### Fermi velocity, electron mean free path at 300 K, c-axis phonon-limited resistivity at 300 K and product of resistivity and mean free path of crystals that contain platinum

The following table contains calculated values of Fermi velocity, electron mean free path at 300 K, c-axis phonon-limited resistivity at 300 K and product of resistivity and mean free path for 15 crystals that contain platinum. The calculations were carried out in the unnamed plane-wave code with r2SCAN.

| crystal | mean Fermi velocity (×10⁵ m/s) | electron mean free path at 300 K (nm) | c-axis phonon-limited resistivity at 300 K (μΩ cm) | resistivity × mean free path (×10⁻¹⁶ Ω m²) |
|---|---|---|---|---|
| Pd3Pt (I4/mmm) | 2.7 | 5.46 | 15 | 4.617 |
| PtIr (WC type) | 3.4 | 2.41 | 22 | 4.660 |
| PtRu2 (CdI2 type) | 5.4 | 5.50 | 16 | 4.719 |
| PtRu (P4/nmm) | 5.7 | 7.54 | 15 | 5.551 |
| AuPt3 (I4/mmm) | 3.2 | 7.03 | 19 | 6.839 |
| AgPt2 (I4/mmm) | 3.5 | 6.17 | 25 | 7.056 |
| NiCu2Pt (P4/mmm) | 3.1 | 14.25 | 7 | 7.089 |
| AgPt3 (I4/mmm) | 2.9 | 5.70 | 31 | 7.681 |
| CuPt3 (I4/mmm) | 2.7 | 5.01 | 33 | 7.697 |
| ZnPt (WC type) | 8.0 | 15.13 | 5 | 7.714 |
| Pt3Mo (I4/mmm) | 4.5 | 6.62 | 23 | 8.982 |
| Au3Pt (I4/mmm) | 9.6 | 42.69 | 2 | 11.056 |
| MgTaPt2 (P4/mmm) | 6.7 | 17.00 | 7 | 11.998 |
| TaAlCoPt (P4mm) | 3.8 | 12.18 | 12 | 13.634 |
| AlCuPt2 (P4/mmm) | 6.6 | 19.70 | 9 | 20.107 |

The c-axis phonon-limited resistivity at 300 K ranges from 2 μΩ cm for Au3Pt to 33 μΩ cm for CuPt3. As a rule, crystals with a higher c-axis phonon-limited resistivity at 300 K are seen to have a shorter electron mean free path at 300 K, although there are exceptions.

Not all crystals follow the trend, as Pt3Mo and Pd3Pt show. The c-axis phonon-limited resistivity at 300 K is higher for Pt3Mo (23 μΩ cm versus 15 μΩ cm), but the electron mean free path at 300 K of Pt3Mo, 6.62 nm, is longer than that of Pd3Pt, 5.46 nm. The series CuPt3 33 μΩ cm, AgPt3 31 μΩ cm, AuPt3 19 μΩ cm shows what happens when one element is moved down its group of the periodic table: the c-axis phonon-limited resistivity at 300 K decreases at every step.